**The density of states near the Fermi level and Fermi velocity of crystals that contain tellurium**

This table gives calculated density of states near the Fermi level and Fermi velocity for 13 crystals that contain tellurium. The method is r2SCAN, and the program is GPAW 26.7.0. The crystal structures had been relaxed with PBEsol before these calculations. The mean atomic mass in the table follows from the formula alone and needs no calculation.

| crystal | structure | DOS within 0.2 eV of the Fermi level (states/eV per atom) | mean Fermi velocity (×10⁵ m/s) | mean atomic mass (u) |
|---|---|---|---|---|
| CdTe | I-4m2 | 0.321 | 10.9 | 120.00 |
| Cr2SbTe | P-6m2 | 0.340 | 4.7 | 88.34 |
| CdTe | rock salt | 0.341 | 5.2 | 120.00 |
| HgTe | I-4m2 | 0.361 | 11.7 | 164.09 |
| AgInTe2 | R3m | 0.408 | 6.4 | 119.47 |
| GaInTe2 | R-3m | 0.410 | 9.3 | 109.94 |
| Ag2TeSe | R-3m | 0.450 | 8.1 | 105.58 |
| TiTe | NiAs type | 0.601 | 2.2 | 87.73 |
| NiSnTe2 | R-3m | 0.619 | 7.5 | 108.15 |
| ScTe | NiAs type | 0.688 | 3.8 | 86.28 |
| Fe2SbTe | P-6m2 | 0.889 | 2.8 | 90.26 |
| ScTe | wurtzite | 1.567 | 1.7 | 86.28 |
| CeTe | rock salt | 3.716 | 1.0 | 133.86 |

Crystals with a higher density of states near the Fermi level mostly have a lower Fermi velocity. Compare GaInTe2 with Cr2SbTe: a higher density of states near the Fermi level for GaInTe2 (0.410 states/eV per atom against 0.340 states/eV per atom) comes with a higher Fermi velocity (9.3 ×10⁵ m/s against 4.7 ×10⁵ m/s). CeTe has the highest density of states near the Fermi level in the table, 3.716 states/eV per atom, and CdTe (I-4m2) has the lowest, at 0.321 states/eV per atom.